**Results for crystals that contain tungsten: mean nearest-neighbour distance, formation energy and longitudinal speed of sound**

Calculations with HSE06 in the unnamed plane-wave code provide the mean nearest-neighbour distance, formation energy and longitudinal speed of sound of 20 crystals that contain tungsten, which are set out in the table below. It should be kept in mind that the mean atomic mass is determined by the formula and is not an outcome of the calculations.

| crystal | structure | mean atomic mass (u) | mean nearest-neighbour distance (Å) | formation energy (eV/atom) | longitudinal speed of sound (km/s) |
|---|---|---|---|---|---|
| IrW | Pmma | 188.03 | 2.7110 | −0.3296 | 5.5 |
| Rh2WMo | P4/mmm | 121.40 | 2.7184 | −0.2245 | 6.3 |
| CoW | Pmma | 121.39 | 2.5592 | 0.5100 | 5.3 |
| NbWMo2 | P4/mmm | 117.16 | 2.7491 | −0.1123 | 6.0 |
| Al2W3Mo3 | R32 | 111.67 | 2.5418 | −0.1527 | 6.1 |
| W2SiGe3 | Amm2 | 102.28 | 2.6356 | −0.0325 | 6.2 |
| WB | I4_1/amd | 97.33 | 2.0987 | −0.3893 | 6.6 |
| Ni4W | I4/m | 83.72 | 2.5049 | 0.0579 | 5.7 |
| CdWN2 | P6_3/mmc | 81.07 | 2.1877 | −0.0292 | 5.6 |
| WMoN2 | P3m1 | 76.95 | 1.9681 | 0.0145 | 6.2 |
| ZnWN2 | P6_3/mmc | 69.31 | 2.1274 | −0.3147 | 6.4 |
| V3WSi2 | Fmm2 | 65.47 | 2.4669 | −0.4392 | 7.0 |
| LaWO4 | Cmmm | 64.46 | 2.0181 | −2.4829 | 5.8 |
| InWO4 | Cmmm | 60.44 | 1.9717 | −1.7733 | 6.4 |
| AlWN2 | P3m1 | 59.71 | 1.8875 | −0.5698 | 6.8 |
| TaAl10W | P312 | 52.88 | 2.7561 | −0.2055 | 6.8 |
| ScWO4 | Cmmm | 48.80 | 1.9647 | −2.6737 | 7.2 |
| VWB4 | Pmma | 46.34 | 1.9239 | −0.4143 | 8.0 |
| Al10WMo | P321 | 45.80 | 2.7324 | −0.2303 | 7.5 |
| TiAl10W | P312 | 41.79 | 2.7607 | −0.1971 | 7.0 |

On the whole, crystals with a higher mean atomic mass tend to have a lower longitudinal speed of sound, although the tendency is not without exceptions. An exception can be seen in Rh2WMo compared with CdWN2, since Rh2WMo has a higher mean atomic mass (121.40 u as opposed to 81.07 u) but a higher longitudinal speed of sound (6.3 km/s as opposed to 5.6 km/s). Of all the crystals listed, VWB4 shows the highest longitudinal speed of sound (8.0 km/s), while the lowest longitudinal speed of sound belongs to CoW (5.3 km/s).